Calculations with r2SCAN in VASP 6.6.1 provide the gap between filled and empty levels and distance to the site's neighbours of 12 point defects in crystals that contain bromine, which are given in the table below.

```
crystal     crystal structure                      defect  gap between filled and empty levels (eV)  mean distance to neighbours (Å)
BaBrF                  P4/nmm  Cl-doped, cell of 24 atoms                                     5.456                            3.379
Na6BrClO2               Fm-3m   I-doped, cell of 40 atoms                                     2.677                            3.234
Cs3BrCl2                P-3m1   O-doped, cell of 24 atoms                                     1.915                            3.310
K2BrCl                   R-3m  Se-doped, cell of 28 atoms                                     0.865                            3.312
MgInBr3                  Pnma                    4.17% Te                                     0.411                            2.910
Zn2PBr                   P3m1  As-doped, cell of 36 atoms                                     0.216                            2.372
Cs2AgSbBr6              Fm-3m  Te-doped, cell of 30 atoms                                     0.000                            2.760
RbPb2PBr2               P-6m2                      25% Se                                     0.000                            3.202
CsRbIBr                P4/mmm                    12.5% Te                                     0.000                            3.726
SrBrF                  P4/nmm  Te-doped, cell of 24 atoms                                     0.000                            3.525
Cu4BrCl3                 P3m1                      25% Mg                                     0.000                            2.804
PbSbS2Br                 C2/m  Cl-doped, cell of 30 atoms                                     0.000                            3.008
```

Sorting the crystals by distance to the site's neighbours gives no recognizable order in the gap between filled and empty levels. I-doped Na6BrClO2 and RbPb2PBr2 with 25% Se have nearly the same distance to the site's neighbours (3.234 Å and 3.202 Å) but clearly different gaps between filled and empty levels: 2.677 eV and 0.000 eV. The distance to the site's neighbours ranges from 2.372 Å for As-doped Zn2PBr to 3.726 Å for CsRbIBr with 12.5% Te.